**Computed longitudinal speed of sound, maximum zone-centre phonon frequency without LO shift and Young's modulus for a set of crystals that contain iron**

LAMMPS 22 Jul 2025 calculations at the MEAM level supplied the longitudinal speed of sound, maximum zone-centre phonon frequency without LO shift and Young's modulus of the 7 crystals that contain iron collected here.

| crystal | longitudinal speed of sound (km/s) | max. phonon at Γ, no LO shift (cm⁻¹) | Young's modulus (GPa) |
|---|---|---|---|
| Fe2Co3Ni3 (Pmmm) | 6.181 | 302 | 239 |
| FeCo8Ni3 (P-31m) | 6.095 | 309 | 227 |
| FeCo3Ni (R3m) | 5.946 | 281 | 213 |
| FePd (P3m1) | 4.863 | 224 | 129 |
| Mn2FeNi5 (Pmmm) | 5.620 | 306 | 182 |
| Fe7Ni2 (P-31m) | 5.484 | 251 | 139 |
| Fe7Co (Cmmm) | 6.008 | 298 | 211 |

Across the table, Young's moduli run from 129 GPa for FePd to 239 GPa for Fe2Co3Ni3. Crystals with a higher Young's modulus tend to have a higher longitudinal speed of sound as well. One pair that goes against it is FeCo3Ni and Fe7Co. Although FeCo3Ni has the higher Young's modulus, 213 GPa compared with 211 GPa, its longitudinal speed of sound of 5.946 km/s is lower than the 6.008 km/s of Fe7Co. Among the 4 crystals that contain cobalt, the mean Young's modulus is 222 GPa, compared with 150 GPa among the others.